## Mean nearest-neighbour distance and work function in a set of films with (11-20) faces that contain carbon

The table below gives the mean nearest-neighbour distance and work function of 12 films with (11-20) faces that contain carbon. I calculated all values with PBEsol in VASP.

| crystal | crystal structure | film | mean nearest-neighbour distance (Å) | work function (eV) |
|---|---|---|---|---|
| Zr2Hf2CN3(11-20) | P-3m1 | 4.7 Å | 2.1123 | 3.65 |
| TaNbCN(11-20) | R3m | 6.3 Å | 2.0867 | 3.95 |
| NbVC(11-20) | P3m1 | 4.5 Å | 2.0064 | 3.58 |
| TaC(11-20) | – | 8 Å, Ta at the surface | 2.1384 | 4.05 |
| HfTiCN(11-20) | R3m | 4.7 Å | 2.0952 | 3.58 |
| TaNbC(11-20) | P3m1 | 6.2 Å | 2.1031 | 3.56 |
| Ta3V2C5(11-20) | – | 8 Å, V at the surface | 2.0776 | 4.02 |
| TaSiC2(11-20) | P3m1 | 9.6 Å | 1.9095 | 4.03 |
| TiNb3CN3(11-20) | R3m | 6.2 Å | 2.0343 | 3.66 |
| Si7C(11-20) | R3m | 7.3 Å | 2.1633 | 4.98 |
| Hf2TiCN2(11-20) | P3m1 | 7.9 Å | 2.1101 | 3.21 |
| NbSi3C4(11-20) | P3m1 | 7.8 Å | 1.8627 | 4.26 |

At 2.1633 Å, the mean nearest-neighbour distance of Si7C(11-20) is the largest in the set. The smallest mean nearest-neighbour distance belongs to NbSi3C4(11-20), with 1.8627 Å. The work function does not follow the mean nearest-neighbour distance in any evident way here.